Calculated values of volume per atom, density and density of states near the Fermi level are given below for 6 crystals with the cubic Laves structure. All were obtained with r2SCAN+rVV10 in the unnamed code.

| crystal | volume per atom (Å³) | density (g/cm³) | DOS within 0.2 eV of the Fermi level (states/eV per atom) |
|---|---|---|---|
| NbCo2 | 12.3 | 9.5 | 1.457 |
| ThFe2 | 17.1 | 11.1 | 1.134 |
| ThNi2 | 15.8 | 12.2 | 0.982 |
| ThRu2 | 18.3 | 13.1 | 1.171 |
| ThPt2 | 19.5 | 17.6 | 0.763 |
| ThIr2 | 18.6 | 18.3 | 0.902 |

At the ends of the range of the volume per atom stand ThPt2 (19.5 Å³) and NbCo2 (12.3 Å³). Crystals with a higher density tend to have a larger volume per atom as well, though not without exceptions.

One departure from this is found for ThNi2 compared with ThFe2. The density is higher for ThNi2 (12.2 g/cm³ against 11.1 g/cm³), but the volume per atom is smaller (15.8 Å³ against 17.1 Å³). Mean atomic mass divided by volume per atom gives the density. When u and Å³ are used, the value is converted to g/cm³ with a factor of 1.6605.